Volume per atom, density and lattice parameter c of crystals with the hcp structure: calculated values

For 9 crystals with the hcp structure, the volume per atom, density and lattice parameter c were computed at the PET-OMat-S level with UPET. The values are given in the table.

```json
[
  {"crystal": "V", "volume per atom (Å³)": 13.9, "density (g/cm³)": 6.1, "c (Å)": 4.6283},
  {"crystal": "Ge", "volume per atom (Å³)": 19.4, "density (g/cm³)": 6.2, "c (Å)": 4.9547},
  {"crystal": "In", "volume per atom (Å³)": 27.8, "density (g/cm³)": 6.9, "c (Å)": 5.5032},
  {"crystal": "Cr", "volume per atom (Å³)": 11.9, "density (g/cm³)": 7.2, "c (Å)": 4.4799},
  {"crystal": "Nb", "volume per atom (Å³)": 18.9, "density (g/cm³)": 8.2, "c (Å)": 5.2529},
  {"crystal": "Lu", "volume per atom (Å³)": 29.5, "density (g/cm³)": 9.8, "c (Å)": 5.5192},
  {"crystal": "Bi", "volume per atom (Å³)": 31.0, "density (g/cm³)": 11.2, "c (Å)": 5.7022},
  {"crystal": "Rh", "volume per atom (Å³)": 14.1, "density (g/cm³)": 12.1, "c (Å)": 4.3898},
  {"crystal": "Ta", "volume per atom (Å³)": 18.8, "density (g/cm³)": 16.0, "c (Å)": 5.1436}
]
```

Crystals with a larger lattice parameter c mostly showed a larger volume per atom as well. The comparison of V with Rh ran counter to this: a lattice parameter c of 4.6283 Å against 4.3898 Å came with a volume per atom of 13.9 Å³ against 14.1 Å³, so the volume per atom of V was smaller. Of the crystals listed, Bi had the largest volume per atom (31.0 Å³) and Cr the smallest (11.9 Å³).